### Crystals of three elements compared by net spin moments per atom

Calculations with v2-sregTM in VASP supplied the net spin moments per atom shown for the 10 crystals of three elements in this table. Before these calculations, each structure was relaxed with PBEsol. No calculation lies behind the mean atomic mass, which is determined by the composition given in the formula.

```
crystal   structure  net moment per atom (μB)  mean atomic mass (u)
Al2Fe4Co       R-3m                       1.2                    48
Fe3GePb2      P-6m2                       1.1                   109
Fe3Ge2Pb     P6/mmm                       0.9                    87
Fe2Sb2O7       C2/m                       0.7                    42
Fe2N2O7        C2/m                       0.7                    23
Fe2P2O7        C2/m                       0.7                    26
MnFeB        P4/mbm                       0.7                    41
Fe2SiGe        P2_1                       0.5                    53
Fe4Se3S3        R32                       0.2                    56
SrNiO2       P4/mmm                       0.1                    45
```

At 1.2 μB, the net spin moment per atom of Al2Fe4Co is the largest listed, whereas that of SrNiO2, at 0.1 μB, is the smallest. No consistent pattern links the net spin moment per atom to the mean atomic mass among these crystals.